### Defect formation energy, gap between filled and empty levels, outward shift of the neighbours and maximum shift of a host atom for a set of point defects in crystals that contain germanium

I run PBEsol calculations in VASP 6.6.1 for 15 point defects in crystals that contain germanium, and the table shows the resulting defect formation energy, gap between filled and empty levels, outward shift of the neighbours and maximum shift of a host atom.

| crystal | crystal structure | defect | defect formation energy (eV) | gap between filled and empty levels (eV) | mean outward shift of neighbours (Å) | max. shift of a host atom (Å) |
|---|---|---|---|---|---|---|
| ZnCu2GeS4 | I-42m | Ge vacancy, cell of 31 atoms | 3.3 | 0.000 | -0.14 | 0.191 |
| Si3Ge | C2 | Si vacancy (next to 4 Si), cell of 23 atoms | 2.8 | 0.000 | -0.27 | 0.618 |
| Si2GeN4 | Pm | N vacancy (site 7 of 8), cell of 27 atoms | 2.6 | 0.000 | -0.13 | 0.160 |
| Si5GeN8 | I-4 | Ge-on-Si antisite (site 1 of 2), cell of 28 atoms | 2.4 | 3.571 | 0.09 | 0.091 |
| Si3Ge3N8 | Cc | Ge-on-Si antisite (site 1 of 3), cell of 28 atoms | 2.3 | 3.294 | 0.08 | 0.099 |
| Zn3SiGe2N6 | C2/m | Zn vacancy (site 1 of 2), cell of 35 atoms | 2.1 | 0.000 | 0.07 | 0.159 |
| SiGe3Sn2N8 | C2/m | N vacancy (next to 1 Ge, 1 Si and 2 Sn), cell of 27 atoms | 1.9 | 0.000 | 0.00 | 0.309 |
| Ge3Sn2Te2Se3 | Cm | Te-on-Sn antisite (6-fold site), cell of 30 atoms | 1.6 | 0.000 | 0.08 | 0.254 |
| GeTe | R3m | Ge-on-Te antisite, −1.5% biaxial strain in the (0001) plane, cell of 32 atoms | 1.0 | 0.000 | -0.21 | 0.319 |
| SiGe | wurtzite | Si-on-Ge antisite, cell of 36 atoms | 0.0 | 0.343 | -0.03 | 0.037 |
| Si5Ge2 | Imm2 | Si-on-Ge antisite (site 3 of 4), cell of 28 atoms | 0.0 | 0.331 | -0.03 | 0.033 |
| Si13Ge | Cm | Ge-on-Si antisite (site 4 of 13), cell of 42 atoms | 0.0 | 0.483 | 0.03 | 0.036 |
| Si6GeSn | P-42m | Si-on-Ge antisite, cell of 32 atoms | 0.0 | 0.053 | -0.04 | 0.039 |
| GeSnTeS | R3m | S-on-Te antisite, cell of 28 atoms | -0.2 | 0.230 | -0.19 | 0.199 |
| Si4Ge3Sn | Cm | Ge-on-Sn antisite, cell of 32 atoms | -0.4 | 0.000 | -0.12 | 0.143 |

Crystals with a larger gap between filled and empty levels mostly have a smaller maximum shift of a host atom, though not without exception. The Ge-on-Si antisite in Si5GeN8 and the Si-on-Ge antisite in Si5Ge2 go against this: the Ge-on-Si antisite in Si5GeN8 has the larger gap between filled and empty levels (3.571 eV against 0.331 eV), yet its maximum shift of a host atom is larger, 0.091 Å against 0.033 Å. The Si-on-Ge antisite in Si5Ge2 has the smallest maximum shift of a host atom, 0.033 Å, and the Si vacancy in Si3Ge the largest, 0.618 Å. These are neutral defects, and the energies count atoms as exchanged with the pure elements.